## Calculated maximum atomic spin moment and gap between filled and empty levels for point defects in crystals that contain oxygen

The workflow computed maximum atomic spin moment and gap between filled and empty levels for 10 point defects in crystals that contain oxygen. It used vdW-DF-cx as the method and SIESTA as the program. The results are collected in the following table. Before these calculations, the structures had been relaxed with HSE06.

<table>
<tr><th>crystal</th><th>crystal structure</th><th>defect</th><th>max. spin moment of an atom (μB)</th><th>gap between filled and empty levels (eV)</th></tr>
<tr><td>TiO2</td><td>I4_1/amd</td><td>Y-doped, cell of 54 atoms</td><td>0.2</td><td>0.05</td></tr>
<tr><td>LuVO4</td><td>I4_1/amd</td><td>12.5% P</td><td>0.7</td><td>0.30</td></tr>
<tr><td>YGaO3</td><td>Pnma</td><td>P-doped, cell of 40 atoms</td><td>0.5</td><td>0.74</td></tr>
<tr><td>CaV2O5</td><td>Pmmn</td><td>S-doped, cell of 32 atoms</td><td>1.0</td><td>0.05</td></tr>
<tr><td>HfO2</td><td>P4_2/nmc</td><td>12.5% V</td><td>0.9</td><td>0.00</td></tr>
<tr><td>ZrO2</td><td>P4_2/nmc</td><td>Ru-doped, cell of 48 atoms</td><td>1.4</td><td>0.19</td></tr>
<tr><td>GeO2</td><td>P4_12_12</td><td>P-doped, cell of 24 atoms</td><td>0.8</td><td>1.11</td></tr>
<tr><td>Li2O</td><td>Pnma</td><td>P-doped, cell of 48 atoms</td><td>0.5</td><td>0.36</td></tr>
<tr><td>Si3Bi2O9</td><td>P6_3/m</td><td>Ti-doped, cell of 28 atoms</td><td>0.9</td><td>0.53</td></tr>
<tr><td>Ti3Pb2O8</td><td>C2/m</td><td>Ga-doped, cell of 26 atoms</td><td>0.5</td><td>0.11</td></tr>
</table>

The gap between filled and empty levels does not follow the maximum atomic spin moment in any clear way here. The maximum atomic spin moment is largest for Ru-doped ZrO2 (1.4 μB) and smallest for Y-doped TiO2 (0.2 μB).